**Calculated density and formation energy of crystals that contain selenium**

Each of the 14 crystals that contain selenium below is given with its density and formation energy. These were calculated with PBEsol in the unnamed code.

| crystal | density (g/cm³) | formation energy (eV/atom) |
|---|---|---|
| Ca3SiSe (P3m1) | 2.73 | -0.8276 |
| GeSe2 (P3_121) | 4.89 | -0.1458 |
| Ge4SeS3 (R-3m) | 4.93 | -0.2713 |
| Cd6SeS5 (P31m) | 5.01 | -0.6309 |
| KLaSn2Se6 (P4/mmm) | 5.16 | -0.7832 |
| TiCr3Se6 (R3) | 6.04 | -0.6260 |
| Ge8Te4Se3S (C2/m) | 6.08 | -0.1551 |
| Zr4HfSe10 (Immm) | 6.44 | -1.0295 |
| CrNiSe2 (P-3m1) | 7.19 | -0.2996 |
| Nb4SeS3 (P-6m2) | 7.21 | -0.9997 |
| InAgSe2 (R-3m) | 7.30 | -0.3270 |
| InCo4AuSe8 (F-43m) | 7.36 | -0.3212 |
| Lu4TeSeC2 (R3m) | 7.92 | -0.5035 |
| Pb8Te4Se3S (I4/mmm) | 8.23 | -0.4133 |

At 8.23 g/cm³, the density of Pb8Te4Se3S is the highest here. The density of Ca3SiSe, 2.73 g/cm³, is the lowest. The density does not follow the formation energy in any clear way. Averaged over the 3 crystals that contain tellurium, the density is 7.41 g/cm³. For the others it is 5.84 g/cm³.